## Band gap, density and volume per atom for a set of crystals of space group P2_1/c

Listed are 15 crystals of space group P2_1/c and their band gap, density and volume per atom. The calculations used r2SCAN and were carried out in GPAW 26.7.0.

| crystal | band gap (eV) | density (g/cm³) | volume per atom (Å³) |
|---|---|---|---|
| IrBi2 | 0.00 | 13.502 | 25.015 |
| PdPtTe4 | 0.00 | 9.160 | 24.530 |
| TlBS3 | 1.92 | 4.716 | 21.925 |
| ZnP2 | 0.97 | 3.603 | 19.563 |
| PdPtAs4 | 0.00 | 9.160 | 18.163 |
| IrAs2 | 0.89 | 10.755 | 17.604 |
| TaRuS4 | 0.00 | 6.728 | 16.876 |
| IrP2 | 0.73 | 9.216 | 15.265 |
| GeSe2O6 | 4.65 | 4.278 | 14.085 |
| ZrO2 | 4.15 | 5.812 | 11.736 |
| NaCO2 | 3.80 | 2.384 | 11.668 |
| HfO2 | 4.60 | 10.096 | 11.540 |
| ScOF | 5.06 | 3.893 | 11.368 |
| WO2 | 0.00 | 12.028 | 9.933 |
| LiBO2 | 6.25 | 2.218 | 9.310 |

Splitting the table helps here. The 7 crystals that contain oxygen have a mean band gap of 4.07 eV, the others one of 0.56 eV. The band gap mostly runs against the density. A higher density usually comes with a smaller band gap. Compare IrAs2 with TaRuS4. With 10.755 g/cm³ against 6.728 g/cm³, IrAs2 has the higher density. Its band gap, however, is larger, at 0.89 eV against 0.00 eV.